For 11 lithium interstitials, maximum gap near the Fermi level, maximum shift of a host atom and defect formation energy were calculated with PBEsol in the unnamed code and are given in the table.

| crystal | crystal structure | defect | max. gap near the Fermi level (eV) | max. shift of a host atom (Å) | defect formation energy (eV) |
|---|---|---|---|---|---|
| AlN | wurtzite | Li interstitial, cell of 49 atoms | 4.047 | 0.1 | 3.66 |
| Li6PBrO5 | F-43m | Li interstitial, cell of 53 atoms | 5.130 | 0.1 | 2.97 |
| Ba2LaTaO6 | R-3 | Li interstitial, cell of 31 atoms | 3.728 | 0.6 | 1.66 |
| Cs2LiGaF6 | P-3m1 | Li interstitial, cell of 31 atoms | 6.018 | 0.6 | 1.17 |
| CaCO3 | R-3c | Li interstitial, cell of 41 atoms | 2.756 | 0.3 | 1.08 |
| Na7Al3O8 | P-1 | Li interstitial, cell of 37 atoms | 2.844 | 1.4 | 0.94 |
| ZrHfGeSnO8 | I-4 | Li interstitial, cell of 25 atoms | 2.912 | 0.2 | 0.63 |
| Cr2O3 | R-3c | Li interstitial, cell of 41 atoms | 1.325 | 0.2 | −0.20 |
| SiGeO4 | C222_1 | Li interstitial, cell of 25 atoms | 3.889 | 0.2 | −0.39 |
| Ge2N2O | Cmc2_1 | Li interstitial, cell of 31 atoms | 2.484 | 0.3 | −0.61 |
| SnO2 | P4_2/mnm | Li interstitial, cell of 25 atoms | 0.997 | 0.1 | −0.92 |

Where the defect formation energy was higher, the maximum gap near the Fermi level was mostly larger too. The comparison of the Li interstitial in CaCO3 with the Li interstitial in SiGeO4 ran the other way. With 1.08 eV against −0.39 eV, the Li interstitial in CaCO3 had the higher defect formation energy, yet its maximum gap near the Fermi level of 2.756 eV was smaller than the 3.889 eV of the Li interstitial in SiGeO4. A further case was recorded for the Li interstitial in AlN and the Li interstitial in Cs2LiGaF6. Of the two, the Li interstitial in AlN had the higher defect formation energy, at 3.66 eV against 1.17 eV. Its maximum gap near the Fermi level, however, was smaller: 4.047 eV for the Li interstitial in AlN against 6.018 eV for the Li interstitial in Cs2LiGaF6. At the top of the range in maximum gap near the Fermi level stood the Li interstitial in Cs2LiGaF6 with 6.018 eV, and at the bottom the Li interstitial in SnO2 with 0.997 eV.

Each defect was neutral, and its energy was calculated for exchange of atoms with the pure elements.